Computed electron affinity, band gap and ionisation energy in films that contain gallium

The following 7 films that contain gallium are listed with their electron affinity, band gap and ionisation energy, as calculated with r2SCAN+D4 in the program VASP. The crystal structures had been relaxed with PBEsol before these calculations.

| crystal | crystal structure | film | electron affinity (eV) | band gap (eV) | ionisation energy (eV) |
|---|---|---|---|---|---|
| LiGaO2(11-20) | R-3m | 8.7 Å | 3.064 | 3.173 | 6.24 |
| Ga3As2N(100) | Imm2 | 3.7 Å | 3.449 | 2.267 | 5.72 |
| GaN(10-10) | wurtzite | 8.3 Å | 3.892 | 1.962 | 5.85 |
| Al2GaInN4(010) | Cm | 8.1 Å | 3.820 | 1.843 | 5.66 |
| GaIn2SbAs2(11-20) | P3m1 | 4.3 Å | 3.614 | 1.635 | 5.25 |
| GaInSb2(100) | Pmn2_1 | 8.9 Å | 3.776 | 1.200 | 4.98 |
| GaInN2(11-20) | P3m1 | 5.0 Å | 4.548 | 0.920 | 5.47 |

Of the crystals in the table, LiGaO2(11-20) has the highest ionisation energy at 6.24 eV, and GaInSb2(100) has the lowest, at 4.98 eV. Crystals with a higher ionisation energy tend to have a larger band gap as well. The trend does not hold everywhere. Compared with Ga3As2N(100), GaN(10-10) has a higher ionisation energy (5.85 eV against 5.72 eV), but its band gap is smaller (1.962 eV against 2.267 eV). Of the crystals listed, 4 contain indium. Their mean ionisation energy is 5.34 eV, while that of the others is 5.94 eV.